### Band gaps for a set of crystals that contain potassium

For 11 crystals that contain potassium, the band gaps were calculated with RPBE, using GPAW 26.7.0, and are collected in the table below. The geometry of each crystal was taken from a previous relaxation with PBEsol. The mean atomic mass in the table is fixed by the formula of each crystal, so no calculation is needed for it.

| crystal | mean atomic mass (u) | band gap (eV) |
|---|---|---|
| KBa2Nb3O9 (P-3m1) | 49.10 | 0.000 |
| K2WI3Br3 (R3m) | 98.05 | 0.000 |
| RbKSn2O3 (R-3m) | 58.57 | 1.173 |
| K2TeI3Br3 (R3m) | 91.80 | 1.584 |
| KLaSn2O6 (P4/mmm) | 51.14 | 1.644 |
| KCaZrNbO6 (F-43m) | 35.93 | 2.456 |
| KO (P-62m) | 27.55 | 2.541 |
| KCaZrTaO6 (F-43m) | 44.73 | 2.829 |
| K2PtH4 (I4/mmm) | 39.62 | 2.838 |
| KLaZr2O6 (I-42m) | 45.64 | 3.821 |
| KNaTaNbO6 (R3) | 43.19 | 4.151 |

Among the crystals, 3 contain zirconium. Their mean band gap is 3.035 eV, while the other crystals have a mean of 1.741 eV. Crystals with a higher mean atomic mass tend to have a smaller band gap, though not without exception. The trend does not hold for KLaZr2O6 and KCaZrNbO6. Although KLaZr2O6 has the higher mean atomic mass, 45.64 u compared with 35.93 u, its band gap of 3.821 eV is larger than that of KCaZrNbO6, 2.456 eV. Likewise, the tendency does not hold for KNaTaNbO6 and KO. KNaTaNbO6 has the higher mean atomic mass of the two (43.19 u, while KO has 27.55 u), and yet its band gap (4.151 eV) is larger than that of KO (2.541 eV).

Band gaps calculated with RPBE are usually smaller than measured ones. Not all of these crystals are known to exist outside of calculations, and results of this kind do not decide whether they can be made.